# Volume per atom and lattice parameter c of crystals of space group P422 that contain silicon

In the following table, 9 crystals of space group P422 that contain silicon are compared by their volume per atom and lattice parameter c. These values come from calculations with PBEsol in VASP.

\begin{tabular}{lrr}
\hline
crystal & volume per atom (Å³) & c (Å) \\
\hline
ZrHfSi2S8 & 17.9 & 5.4790 \\
Nb8Ni2SiSb & 16.4 & 5.0730 \\
Nb8Ni2SiSn & 16.4 & 5.0504 \\
Nb8AlNi2Si & 15.8 & 4.9406 \\
Nb8GaNi2Si & 15.8 & 4.9371 \\
CoPtW8Si2 & 14.6 & 4.8939 \\
CoPdW8Si2 & 14.5 & 4.8814 \\
CoCuW8Si2 & 14.2 & 4.8800 \\
CoNiW8Si2 & 14.1 & 4.8343 \\
\hline
\end{tabular}

As a rough trend, the volume per atom is larger for crystals whose lattice parameter c is larger. The mean volume per atom is 14.3 Å³ for the 4 crystals that contain tungsten and 16.5 Å³ for the others.